Shear modulus, volume per atom and bulk modulus across crystals that contain silver

For 14 crystals that contain silver, we calculated the shear modulus, volume per atom and bulk modulus. The calculations used PET-MAD-S 1.6 and were carried out in UPET.

| crystal | structure | shear modulus (GPa) | volume per atom (Å³) | bulk modulus (GPa) |
|---|---|---|---|---|
| NaAg4I5 | C2/m | 10.9 | 29.814 | 30 |
| Al5AgWMo | P4/mmm | 92.3 | 15.314 | 143 |
| K2AgWI6 | Fm-3m | 7.5 | 37.895 | 24 |
| In8Ag6BiSb | Cm | 6.2 | 23.709 | 49 |
| Li2AlAg | Heusler | 17.7 | 15.317 | 41 |
| TiAl2Ag | P-6m2 | 50.6 | 16.305 | 94 |
| Al2CuAgSe4 | Pc | 22.1 | 23.070 | 60 |
| Cs2YAgCl6 | P4/mmm | 11.5 | 31.990 | 22 |
| CuAg3Ge4P4S4 | R3m | 29.6 | 20.907 | 68 |
| Sr2Ag2PbAs | P-6m2 | 23.3 | 27.612 | 44 |
| Na2CuAgI4 | P-42m | 2.4 | 36.619 | 20 |
| AgAu3 | Cu3Au type | 23.4 | 17.687 | 113 |
| K2AgF4 | I4/mmm | 15.7 | 17.498 | 45 |
| Rb2AgBiCl6 | P4/mmm | 8.3 | 32.019 | 24 |

K2AgWI6 has the largest volume per atom in the table. The smallest belongs to Al5AgWMo. The bulk modulus and the volume per atom mostly pull in opposite directions. A higher bulk modulus usually comes with a smaller volume per atom. Compare Al2CuAgSe4 with Li2AlAg. The bulk modulus is 60 GPa for Al2CuAgSe4 and 41 GPa for Li2AlAg. The volume per atom is 23.070 Å³ for Al2CuAgSe4 and 15.317 Å³ for Li2AlAg. So Al2CuAgSe4 has the higher bulk modulus but the larger volume per atom. A similar case involves CuAg3Ge4P4S4 and K2AgF4. Here CuAg3Ge4P4S4 has the higher bulk modulus of the two, 68 GPa compared with 45 GPa. But its volume per atom, 20.907 Å³, is larger than the 17.498 Å³ found for K2AgF4.